**Results for crystals that contain yttrium: mean nearest-neighbour distance, elastic constant C12, Young's modulus and elastic constant C11**

We calculated the mean nearest-neighbour distance, elastic constant C12, Young's modulus and elastic constant C11 of 10 crystals that contain yttrium with PET-OMAD-S, using UPET, and collected the results in this table.

```
crystal	structure	mean nearest-neighbour distance (Å)	C12 (GPa)	Young's modulus (GPa)	C11 (GPa)
Y2AlGa2N5	I-4m2	2.0229	69.41	104.1	267.06
YSc4In2N7	R3m	2.2710	107.63	284.3	363.19
Y2ScGaN4	R-3m	2.2763	136.54	189.9	312.33
YScIn2N4	R-3m	2.3175	116.56	228.7	331.05
YCo2Si2	I4/mmm	2.3932	100.50	243.7	260.26
YRu2Ge2	I4/mmm	2.5722	89.01	148.4	211.99
YNiSb	half-Heusler	2.7155	46.30	145.0	196.94
Y3Si2Cl	P-3m1	2.8233	35.77	86.1	95.71
YPd3	Cu3Au type	2.8678	108.48	150.8	192.97
YMg	CsCl type	3.2542	35.35	54.7	51.55
```

The mean nearest-neighbour distance ranges from 2.0229 Å for Y2AlGa2N5 up to 3.2542 Å for YMg. In most cases, the crystals with a larger mean nearest-neighbour distance show a lower elastic constant C11. Compare YScIn2N4 with Y2AlGa2N5. Although the mean nearest-neighbour distance of YScIn2N4 is larger (2.3175 Å against 2.0229 Å), its elastic constant C11 is higher, at 331.05 GPa against 267.06 GPa.